Take 8 oxygen vacancies. Their maximum shift of a host atom and defect formation energy, as listed below, were obtained from PW91 calculations in SIESTA.

| crystal | crystal structure | defect | max. shift of a host atom (Å) | defect formation energy (eV) |
|---|---|---|---|---|
| Ti3WO8 | Cmmm | O vacancy (site 2 of 3), cell of 23 atoms | 0.36 | 5.4 |
| MgCO3 | R-3c | O vacancy, cell of 39 atoms | 0.19 | 5.0 |
| KNa2AuO2 | Pnnm | O vacancy, cell of 23 atoms | 0.35 | 3.4 |
| ZrHfO4 | P-4m2 | O vacancy (next to 2 Zr), cell of 23 atoms | 0.09 | 6.0 |
| MgZn5O6 | P3m1 | O vacancy (site 1 of 6), cell of 35 atoms | 0.29 | 4.1 |
| HfSnO4 | Cmmm | O vacancy (next to 1 Hf and 2 Sn), cell of 23 atoms | 0.18 | 3.9 |
| CaMgZnO3 | P3m1 | O vacancy (next to 3 Mg and 1 Zn), cell of 23 atoms | 0.29 | 5.4 |
| Ba3ZrRu2O9 | P6_3/mmc | O vacancy (next to 2 Ru), cell of 29 atoms | 0.18 | 3.8 |

Now compare the maximum shift of a host atom with the defect formation energy. In this table there is no clear relation between them. In the table, the O vacancy in Ti3WO8 has the largest maximum shift of a host atom. That value is 0.36 Å. At the other end sits the O vacancy in ZrHfO4, with 0.09 Å.

We treat the defects as neutral. Each energy assumes the atoms come from or go to the pure elements.